### Crystals that contain nickel, computed Young's modulus, bulk modulus, minimum optical phonon frequency and maximum zone-centre phonon frequency without LO shift

Below are 15 crystals that contain nickel. For each, Young's modulus, bulk modulus, minimum optical phonon frequency and maximum zone-centre phonon frequency without LO shift were calculated with MACE-MPA-0, using MACE 0.3.16.

```json
[
  {"crystal": "In2Ni2CuAg (Amm2)", "Young's modulus (GPa)": 71.56, "bulk modulus (GPa)": 84, "min. optical phonon at Γ (cm⁻¹)": 36.94, "max. phonon at Γ, no LO shift (cm⁻¹)": 225},
  {"crystal": "Ba2YNi4O8 (Cmmm)", "Young's modulus (GPa)": 139.83, "bulk modulus (GPa)": 106, "min. optical phonon at Γ (cm⁻¹)": 53.68, "max. phonon at Γ, no LO shift (cm⁻¹)": 545},
  {"crystal": "FeNi4CuS8 (F-43m)", "Young's modulus (GPa)": 125.23, "bulk modulus (GPa)": 110, "min. optical phonon at Γ (cm⁻¹)": 113.60, "max. phonon at Γ, no LO shift (cm⁻¹)": 375},
  {"crystal": "FeNi2Sn3 (Cmmm)", "Young's modulus (GPa)": 150.80, "bulk modulus (GPa)": 110, "min. optical phonon at Γ (cm⁻¹)": 82.41, "max. phonon at Γ, no LO shift (cm⁻¹)": 241},
  {"crystal": "Ni2PdRuGe4 (Pm)", "Young's modulus (GPa)": 129.06, "bulk modulus (GPa)": 127, "min. optical phonon at Γ (cm⁻¹)": 87.36, "max. phonon at Γ, no LO shift (cm⁻¹)": 254},
  {"crystal": "Al3Ni2Cu (Pm)", "Young's modulus (GPa)": 138.61, "bulk modulus (GPa)": 129, "min. optical phonon at Γ (cm⁻¹)": 111.44, "max. phonon at Γ, no LO shift (cm⁻¹)": 414},
  {"crystal": "NiCu6 (C2/m)", "Young's modulus (GPa)": 137.51, "bulk modulus (GPa)": 138, "min. optical phonon at Γ (cm⁻¹)": 104.54, "max. phonon at Γ, no LO shift (cm⁻¹)": 238},
  {"crystal": "Al2Co3Ni2Cu3 (Pm)", "Young's modulus (GPa)": 174.05, "bulk modulus (GPa)": 156, "min. optical phonon at Γ (cm⁻¹)": 79.34, "max. phonon at Γ, no LO shift (cm⁻¹)": 458},
  {"crystal": "Ni3Pd2PtSi3 (Pm)", "Young's modulus (GPa)": 126.15, "bulk modulus (GPa)": 166, "min. optical phonon at Γ (cm⁻¹)": 68.17, "max. phonon at Γ, no LO shift (cm⁻¹)": 403},
  {"crystal": "Ni2Pd4Si3 (Amm2)", "Young's modulus (GPa)": 155.31, "bulk modulus (GPa)": 169, "min. optical phonon at Γ (cm⁻¹)": 75.80, "max. phonon at Γ, no LO shift (cm⁻¹)": 368},
  {"crystal": "NiIrSiGe (Pmc2_1)", "Young's modulus (GPa)": 181.47, "bulk modulus (GPa)": 169, "min. optical phonon at Γ (cm⁻¹)": 88.54, "max. phonon at Γ, no LO shift (cm⁻¹)": 373},
  {"crystal": "NiPtIr2Si4 (Pm)", "Young's modulus (GPa)": 226.94, "bulk modulus (GPa)": 185, "min. optical phonon at Γ (cm⁻¹)": 68.63, "max. phonon at Γ, no LO shift (cm⁻¹)": 422},
  {"crystal": "Fe2Ni5Pd4Pt (Pm)", "Young's modulus (GPa)": 195.46, "bulk modulus (GPa)": 187, "min. optical phonon at Γ (cm⁻¹)": 72.29, "max. phonon at Γ, no LO shift (cm⁻¹)": 229},
  {"crystal": "Mn3Ni8Pt (C2/m)", "Young's modulus (GPa)": 260.00, "bulk modulus (GPa)": 191, "min. optical phonon at Γ (cm⁻¹)": 102.20, "max. phonon at Γ, no LO shift (cm⁻¹)": 283},
  {"crystal": "NiMo3 (P2/m)", "Young's modulus (GPa)": 193.93, "bulk modulus (GPa)": 245, "min. optical phonon at Γ (cm⁻¹)": 55.23, "max. phonon at Γ, no LO shift (cm⁻¹)": 194}
]
```

The Young's modulus is highest for Mn3Ni8Pt (260.00 GPa) and lowest for In2Ni2CuAg (71.56 GPa). A higher bulk modulus mostly goes with a higher Young's modulus.

Compare Ni3Pd2PtSi3 and FeNi2Sn3. For Ni3Pd2PtSi3, the bulk modulus is 166 GPa, for FeNi2Sn3 it is 110 GPa. So the bulk modulus of Ni3Pd2PtSi3 is higher. But the Young's modulus of Ni3Pd2PtSi3, 126.15 GPa, is lower than that of FeNi2Sn3, 150.80 GPa. Of the crystals in the table, 4 contain platinum. Mean Young's modulus of this group: 202.14 GPa. Mean Young's modulus of the others: 145.21 GPa.

Limitation: the calculations do not establish that each crystal can be made. Some are purely hypothetical.